Calculated mean nearest-neighbour distance and surface energy of films that contain oxygen

The table lists mean nearest-neighbour distance and surface energy for 11 films that contain oxygen, calculated with SevenNet-0 in SevenNet.

| crystal | crystal structure | film | mean nearest-neighbour distance (Å) | surface energy (J/m²) |
|---|---|---|---|---|
| Gd2SeO2(10-11) | P-3m1 | 9.0 Å | 2.3537 | 1.161 |
| LaAuO2(11-20) | R-3m | 5.8 Å | 2.0860 | 0.651 |
| YTaO4(100) | P2_1 | 10.3 Å | 2.0226 | 0.966 |
| LiTaO3(0001) | R-3 | 9.7 Å | 1.9590 | 0.265 |
| Ta2O5(010) | Pmmn | 13.1 Å | 1.9333 | 0.615 |
| GaAgO2(10-10) | R-3m | 5.2 Å | 1.9237 | 0.932 |
| MnO2(100) | rutile | 6.7 Å | 1.8924 | 0.969 |
| AlGaWO6(100) | P-42_1m | 9.2 Å | 1.8720 | 1.016 |
| AlInCu2O4(11-20) | P-3m1 | 4.6 Å | 1.8680 | 0.773 |
| AlGaCu2O4(001) | Pnnm | 5.8 Å | 1.8453 | 0.919 |
| BeO(10-10) | wurtzite | 7.0 Å | 1.5718 | 1.210 |

Of all entries, BeO(10-10) reaches the highest surface energy, 1.210 J/m², while LiTaO3(0001) has the lowest surface energy, 0.265 J/m². Here the surface energy gives no clear indication of the mean nearest-neighbour distance. If the table is split, the 3 crystals that contain tantalum come to a mean surface energy of 0.615 J/m², the rest to 0.954 J/m².